For this part of the work we calculated the gap between filled and empty levels, substitution energy and maximum atomic spin moment of 10 cadmium-doped crystals, using r2SCAN+rVV10 as implemented in the unnamed code, and the results are collected in the table below.

| crystal | crystal structure | defect | gap between filled and empty levels (eV) | substitution energy (eV) | max. spin moment of an atom (μB) |
|---|---|---|---|---|---|
| LaYAl2O6 | R32 | Cd-doped, cell of 40 atoms | 0.00 | 8.61 | 0.13 |
| In2Si2O7 | Fd-3m | Cd-doped, cell of 44 atoms | 0.00 | 2.70 | 0.10 |
| YCuO2 | R-3m | Cd-doped, cell of 28 atoms | 0.05 | 1.05 | 0.12 |
| YGaO3 | Pnma | Cd-doped, cell of 40 atoms | 0.05 | 4.65 | 0.20 |
| SnS2 | P6_3mc | Cd-doped, cell of 54 atoms | 0.12 | 2.19 | 0.24 |
| Zn2GaNO2 | Cmc2_1 | Cd-doped, cell of 36 atoms | 0.17 | 3.99 | 0.32 |
| Si2N2O | Cmc2_1 | Cd-doped, cell of 40 atoms | 0.17 | 9.14 | 0.50 |
| Li2O | Pnma | Cd-doped, cell of 48 atoms | 0.43 | 5.01 | 0.16 |
| Ta2O5 | C2/c | Cd-doped, cell of 28 atoms | 0.53 | 12.56 | 1.14 |
| MoO3 | P2_1/m | Cd-doped, cell of 32 atoms | 0.77 | 10.32 | 1.59 |

In most cases, the crystals whose gap between filled and empty levels is larger are also those whose maximum atomic spin moment is larger. This tendency does not hold everywhere. Cd-doped Li2O has a larger gap between filled and empty levels than Cd-doped SnS2 (0.43 eV against 0.12 eV), yet its maximum atomic spin moment of 0.16 μB is smaller than the 0.24 μB of Cd-doped SnS2.

Each defect is treated as neutral, and its energy is calculated for atoms exchanged with the pure elements.